## Calculated ionisation energy and minimum direct gap for single layers

We report the ionisation energy and minimum direct gap of 9 single layers. All values were computed with HSE06@PBE in GPAW 26.7.0. The geometries come from an earlier relaxation with PBEsol.

| crystal | ionisation energy (eV) | minimum direct gap (eV) |
|---|---|---|
| ZrPtSe4 | 5.3 | 1.32 |
| PbBr2 | 7.5 | 4.02 |
| SnO2 | 9.7 | 4.90 |
| ZnTeO4 | 9.6 | 4.14 |
| MoS3 | 6.4 | 1.67 |
| Ga3P2N | 5.3 | 2.17 |
| BP | 5.3 | 1.36 |
| BiAsS3 | 6.2 | 2.10 |
| GeO | 6.3 | 3.75 |

Crystals with a higher ionisation energy tend to have a larger minimum direct gap. The trend is not strict. Compare MoS3 with Ga3P2N. The ionisation energy is higher for MoS3 (6.4 eV against 5.3 eV). The minimum direct gap is smaller for MoS3 (1.67 eV against 2.17 eV). For the 3 crystals that contain oxygen, the ionisation energy averages 8.5 eV. For the others, it averages 6.0 eV.